## Band gap and density of crystals of space group P-3m1 that contain phosphorus

For 10 crystals of space group P-3m1 that contain phosphorus I computed the band gap and density with PBEsol in CP2K 2026.2, and the results are collected in the table below.

```
crystal      band gap (eV)  density (g/cm³)
Rb2BaMgP2O8           4.90              4.4
BaNa2MgP2O8           4.76              3.8
BaMg2P2               1.32              3.3
Mg3P2                 1.14              2.3
BaCd2P2               0.69              5.6
Nb4BP2C               0.00              6.9
Cd3P2                 0.00              6.3
Zn3P2                 0.00              5.2
SrMn2P2               0.00              4.9
BaMn2P2               0.00              5.4
```

As a rough rule in this table, the band gap is smaller for crystals whose density is higher, although not every pair follows it. The trend breaks for Rb2BaMgP2O8 relative to Mg3P2, where a higher density (4.4 g/cm³ rather than 2.3 g/cm³) comes with a band gap that is larger, namely 4.90 eV rather than 1.14 eV. BaCd2P2 and SrMn2P2 also go against the trend: BaCd2P2 has the higher density (5.6 g/cm³ against 4.9 g/cm³), yet its band gap is larger, at 0.69 eV compared with 0.00 eV for SrMn2P2. Splitting the table, the 4 crystals that contain magnesium come to a mean band gap of 3.03 eV, and the others to 0.11 eV.

Keep in mind that this kind of calculation says nothing about whether every one of these crystals can be made. Some are known only on paper.